With PBEsol in Quantum ESPRESSO 7.5, the density of states near the Fermi level and density were calculated for 10 crystals of space group Pmmm. The table collects the results.

| crystal | DOS within 0.2 eV of the Fermi level (states/eV per atom) | density (g/cm³) |
|---|---|---|
| NiPtIrRu | 1.62 | 17.1 |
| MnFe3Ni2Pt2 | 0.99 | 12.2 |
| Ni3Pd | 1.63 | 10.1 |
| Co3Pd3Si2 | 0.92 | 9.4 |
| MnFe2Ni3 | 1.04 | 8.8 |
| MnFeNi2 | 1.24 | 8.7 |
| Cr3GaB4 | 0.55 | 6.5 |
| V4CN3 | 0.74 | 6.3 |
| HfTi3Si4 | 0.55 | 6.1 |
| Ti2SiGe | 0.58 | 5.5 |

At the top end of the density range stands NiPtIrRu with 17.1 g/cm³. The bottom end is Ti2SiGe with 5.5 g/cm³. Crystals with a higher density of states near the Fermi level mostly have a higher density as well, though the rule does not hold for every pair. One exception is MnFeNi2: its density of states near the Fermi level is higher than that of MnFe3Ni2Pt2 (1.24 states/eV per atom against 0.99 states/eV per atom), yet its density is lower, at 8.7 g/cm³ against 12.2 g/cm³. Similar density of states near the Fermi level (1.62 states/eV per atom for NiPtIrRu, 1.63 states/eV per atom for Ni3Pd) goes here with a clearly different density (17.1 g/cm³ and 10.1 g/cm³).